The following table reports the refractive index, birefringence and maximum zone-centre phonon frequency without LO shift of 18 crystals that contain oxygen. All values were computed at the PBE+D3(BJ) level with VASP.

| crystal | long-wavelength refractive index | birefringence, extraordinary less ordinary index | max. phonon at Γ, no LO shift (cm⁻¹) |
|---|---|---|---|
| YAlO3 (P3m1) | 2.00 | -0.083 | 739.64 |
| LiPO3 (R3m) | 1.49 | -0.118 | 1246.41 |
| AlBiO3 (R3c) | 2.48 | -0.054 | 720.14 |
| HfO2 (CdI2 type) | 2.01 | -0.547 | 555.76 |
| LuIO (P4/nmm) | 2.23 | -0.214 | 542.75 |
| LaIO (P4/nmm) | 2.24 | -0.124 | 446.17 |
| ZrMo2O8 (P-3m1) | 2.00 | -0.183 | 986.09 |
| LiHO (P4/nmm) | 1.54 | -0.040 | 3781.31 |
| YIO (P4/nmm) | 2.22 | -0.190 | 506.98 |
| AlBiO3 (R3m) | 2.46 | -0.104 | 660.64 |
| ScAlO3 (P3m1) | 1.98 | -0.174 | 789.99 |
| Li2MgO2 (P-3m1) | 1.74 | 0.011 | 616.96 |
| AlBiO3 (cubic perovskite) | 2.83 | 0.000 | 695.57 |
| LuScCl2O2 (P4mm) | 2.09 | -0.163 | 590.17 |
| CdH2O2 (P-3m1) | 1.88 | -0.207 | 3683.71 |
| CdMoTeO6 (P-42_1m) | 2.21 | -0.243 | 929.69 |
| BiClO (P4/nmm) | 2.48 | -0.276 | 465.96 |
| ZrTe2O8 (P-3m1) | 1.91 | -0.100 | 939.68 |

Of all entries, LiHO shows the highest maximum zone-centre phonon frequency without LO shift, 3781.31 cm⁻¹, and LaIO the lowest, 446.17 cm⁻¹. The data indicate an inverse tendency: where the maximum zone-centre phonon frequency without LO shift is higher, the refractive index is mostly lower. Not all crystals follow this pattern. The maximum zone-centre phonon frequency without LO shift is higher for AlBiO3 (cubic perovskite) (695.57 cm⁻¹) than for YIO (506.98 cm⁻¹), whereas the refractive index of AlBiO3 (cubic perovskite) (2.83) is higher than that of YIO (2.22). CdMoTeO6 and Li2MgO2 likewise do not follow the tendency. With 929.69 cm⁻¹, the maximum zone-centre phonon frequency without LO shift of CdMoTeO6 is higher than the 616.96 cm⁻¹ of Li2MgO2, but its refractive index (2.21) is higher than that of Li2MgO2 (1.74).